**Exercise: maximum zone-centre phonon frequency without LO shift, shear modulus and elastic constant C11 for crystals that contain zirconium**

The table lists the maximum zone-centre phonon frequency without LO shift, shear modulus and elastic constant C11 of 17 crystals that contain zirconium. All values were calculated with rigid-ion Morse in LAMMPS 22 Jul 2025.

| crystal | structure | max. phonon at Γ, no LO shift (cm⁻¹) | shear modulus (GPa) | C11 (GPa) |
|---|---|---|---|---|
| CaSc2ZrO6 | R3 | 766 | 80.0 | 296 |
| Zr3GeO8 | R-3m | 768 | 129.7 | 438 |
| Zr4GeO10 | R-3m | 778 | 137.0 | 451 |
| Ba4ZrSn3O12 | Im-3m | 817 | 94.9 | 289 |
| Ba3Zr2SnO9 | P4/mmm | 835 | 101.0 | 343 |
| ZrMn2SnO6 | R3 | 837 | 90.9 | 286 |
| Ba3Zr2TiO9 | P4/mmm | 851 | 102.4 | 332 |
| Ba2Zr2Ge3O12 | R-3 | 875 | 55.1 | 260 |
| Ba2ZrSnO6 | Fm-3m | 875 | 96.3 | 308 |
| ZrZn2GeO6 | R3 | 879 | 106.9 | 362 |
| Sr2ZrSnO6 | P4/m | 885 | 95.0 | 251 |
| BaSrZrGeO6 | F-43m | 909 | 95.3 | 288 |
| ZrGe2O6 | P-31m | 913 | 150.5 | 486 |
| Mg4ZrSnO8 | F-43m | 921 | 33.0 | 156 |
| CaZr2ZnO6 | P4/mmm | 926 | 95.4 | 429 |
| Ca2ZrSnO6 | P4/mmm | 979 | 95.2 | 291 |
| ZrSi2SnO8 | I-4m2 | 1055 | 102.1 | 461 |

Sort the crystals by shear modulus. The elastic constant C11 then mostly grows as well. So a higher shear modulus tends to mean a higher elastic constant C11. The trend has exceptions. One is Ba3Zr2TiO9. Its shear modulus is 102.4 GPa, above the 95.4 GPa of CaZr2ZnO6. But its elastic constant C11, 332 GPa, is lower than the 429 GPa of CaZr2ZnO6. The tendency fails for Sr2ZrSnO6 and CaSc2ZrO6 too. For Sr2ZrSnO6, the shear modulus is 95.0 GPa. For CaSc2ZrO6, it is 80.0 GPa. So Sr2ZrSnO6 has the higher shear modulus. But the elastic constant C11 of Sr2ZrSnO6 is 251 GPa, and that of CaSc2ZrO6 is 296 GPa. The elastic constant C11 of Sr2ZrSnO6 is therefore lower.